**Worked example: mean nearest-neighbour distance and surface energy of films with (001) faces that contain cobalt**

Here 8 films with (001) faces that contain cobalt are compared by their mean nearest-neighbour distance and surface energy, each value calculated with PBEsol as implemented in VASP 6.6.1.

```
crystal        crystal structure    film  mean nearest-neighbour distance (Å)  surface energy (J/m²)
Al2CoNi(001)                P2_1  13.7 Å                                2.369                  2.717
FeCo3(001)                  C2/c   4.0 Å                                2.376                  2.514
Al4Co3(001)                 C2/m   9.0 Å                                2.363                  1.875
Al2Co(001)                I4/mmm   8.3 Å                                2.478                  1.826
CoCu5(001)                  P2/m   6.2 Å                                2.473                  1.694
CoNi2Si6(001)               Immm  22.6 Å                                2.297                  1.554
Al4Co(001)                  I4/m   7.5 Å                                2.417                  1.140
CoPtSi2(001)                P2_1   4.7 Å                                2.327                  1.028
```

Plotted against each other, surface energy and mean nearest-neighbour distance would show no clear trend in this table. Of all entries, Al2CoNi(001) shows the highest surface energy (2.717 J/m²), while CoPtSi2(001) shows the lowest (1.028 J/m²).